# Elastic constant C33, mean nearest-neighbour distance and lattice parameter c in a set of crystals of space group P4/nmm that contain silicon

Calculations with PBEsol, run in GPAW, provide the elastic constant C33, mean nearest-neighbour distance and lattice parameter c of the 10 crystals of space group P4/nmm that contain silicon listed below.

```json
[
  {"crystal": "HfSiTe", "C33 (GPa)": 37.0, "mean nearest-neighbour distance (Å)": 2.747, "c (Å)": 9.42},
  {"crystal": "ZrSiTe", "C33 (GPa)": 67.4, "mean nearest-neighbour distance (Å)": 2.769, "c (Å)": 9.11},
  {"crystal": "ZrSiSe", "C33 (GPa)": 149.1, "mean nearest-neighbour distance (Å)": 2.673, "c (Å)": 8.29},
  {"crystal": "HfSiSe", "C33 (GPa)": 169.2, "mean nearest-neighbour distance (Å)": 2.667, "c (Å)": 8.20},
  {"crystal": "ZrSiS", "C33 (GPa)": 240.0, "mean nearest-neighbour distance (Å)": 2.585, "c (Å)": 8.04},
  {"crystal": "WSiGe", "C33 (GPa)": 441.8, "mean nearest-neighbour distance (Å)": 2.601, "c (Å)": 8.03},
  {"crystal": "HfSiS", "C33 (GPa)": 262.5, "mean nearest-neighbour distance (Å)": 2.577, "c (Å)": 7.92},
  {"crystal": "WSiAs", "C33 (GPa)": 315.6, "mean nearest-neighbour distance (Å)": 2.558, "c (Å)": 7.65},
  {"crystal": "SrMgSi", "C33 (GPa)": 71.7, "mean nearest-neighbour distance (Å)": 2.954, "c (Å)": 7.50},
  {"crystal": "CaMgSi", "C33 (GPa)": 93.0, "mean nearest-neighbour distance (Å)": 2.856, "c (Å)": 7.27}
]
```

The elastic constant C33 is highest for WSiGe, with 441.8 GPa, and lowest for HfSiTe, with 37.0 GPa. A larger mean nearest-neighbour distance is usually accompanied by a lower elastic constant C33 in this table. Not every pair follows the trend. WSiGe, whose mean nearest-neighbour distance is larger than that of HfSiS (2.601 Å versus 2.577 Å), has an elastic constant C33 of 441.8 GPa, which is higher than the 262.5 GPa found for HfSiS. Similarly, whereas SrMgSi has a larger mean nearest-neighbour distance than HfSiTe (2.954 Å and 2.747 Å respectively), the elastic constant C33 of SrMgSi is higher than that of HfSiTe, with values of 71.7 GPa and 37.0 GPa. A steady decline in the elastic constant C33 is seen down the group in the series ZrSiS 240.0 GPa, ZrSiSe 149.1 GPa, ZrSiTe 67.4 GPa.